The table below lists the work function and maximum atomic spin moment of 13 films with (111) faces, all calculated with PBE in SIESTA. Before these calculations, the structures were relaxed with PBEsol, a different method.

\begin{tabular}{lrrrr}
\hline
crystal & crystal structure & film & work function (eV) & max. spin moment of an atom (μB) \\
\hline
Fe3Ni3Ge2(111) & – & 8 Å, Ni at the surface & 4.6 & 2.21 \\
Ni3Cu(111) & Cu3Au type & 4.0 Å & 5.0 & 0.59 \\
Co3Au(111) & Cu3Au type & 6.3 Å & 4.8 & 1.75 \\
Co3Mo(111) & Cu3Au type & 6.1 Å & 4.8 & 0.70 \\
MnNi3(111) & Cu3Au type & 6.1 Å & 4.7 & 3.54 \\
FePd3(111) & Cu3Au type & 8.8 Å & 4.9 & 3.40 \\
Cs2IrCl6(111) & Fm-3m & 5.8 Å & 5.5 & 0.56 \\
Fe3Ni(111) & Cu3Au type & 10.0 Å & 4.7 & 2.70 \\
Mn3Ge(111) & Cu3Au type & 8.3 Å & 4.3 & 2.41 \\
Fe3Os3Ge2(111) & – & 8 Å, Os at the surface & 4.6 & 2.29 \\
Fe(111) & bcc & 8.9 Å & 3.6 & 2.98 \\
TiCo3(111) & Cu3Au type & 10.2 Å & 4.4 & 1.23 \\
MnPt3(111) & – & 9 Å, Mn at the surface & 5.1 & 4.03 \\
\hline
\end{tabular}

If we compare the maximum atomic spin moment with the work function, no clear pattern emerges from these crystals. The maximum atomic spin moment is largest for MnPt3(111), at 4.03 μB, and smallest for Cs2IrCl6(111), at 0.56 μB. The 3 crystals that contain manganese have a mean maximum atomic spin moment of 3.33 μB, while the others average 1.84 μB.